The rows hold 10 crystals that contain antimony. Their density and volume per atom are calculated values, obtained with LDA in VASP. Mean atomic masses follow from the formulas. They are not results of the calculations.

```json
[
  {"crystal": "BiSbO4", "structure": "P-4m2", "mean atomic mass (u)": 66, "density (g/cm³)": 8.848, "volume per atom (Å³)": 12.3},
  {"crystal": "Sb3N5", "structure": "Imm2", "mean atomic mass (u)": 54, "density (g/cm³)": 7.220, "volume per atom (Å³)": 12.5},
  {"crystal": "B2SbP", "structure": "P-4m2", "mean atomic mass (u)": 44, "density (g/cm³)": 5.074, "volume per atom (Å³)": 14.3},
  {"crystal": "CoSb2", "structure": "Pnnm", "mean atomic mass (u)": 101, "density (g/cm³)": 8.701, "volume per atom (Å³)": 19.2},
  {"crystal": "WSbCl", "structure": "P-6m2", "mean atomic mass (u)": 114, "density (g/cm³)": 9.495, "volume per atom (Å³)": 19.9},
  {"crystal": "NiSnSb2", "structure": "R3m", "mean atomic mass (u)": 105, "density (g/cm³)": 6.484, "volume per atom (Å³)": 26.9},
  {"crystal": "AlGa3Sb4", "structure": "I-42m", "mean atomic mass (u)": 90, "density (g/cm³)": 5.353, "volume per atom (Å³)": 28.0},
  {"crystal": "Bi2Sb2Te5Se", "structure": "P1", "mean atomic mass (u)": 138, "density (g/cm³)": 7.354, "volume per atom (Å³)": 31.1},
  {"crystal": "BiSbTe3", "structure": "R3m", "mean atomic mass (u)": 143, "density (g/cm³)": 7.431, "volume per atom (Å³)": 31.9},
  {"crystal": "In4Bi3Sb", "structure": "P-43m", "mean atomic mass (u)": 151, "density (g/cm³)": 6.939, "volume per atom (Å³)": 36.1}
]
```

Where the mean atomic mass is higher, the volume per atom is mostly larger too. Compare BiSbO4 with B2SbP. The mean atomic mass is 66 u for BiSbO4 and 44 u for B2SbP. The volume per atom is 12.3 Å³ and 14.3 Å³. So BiSbO4 has the higher mean atomic mass and yet the smaller volume per atom. Split the table. The 4 crystals that contain bismuth average 27.9 Å³ in volume per atom, the remaining ones 20.1 Å³.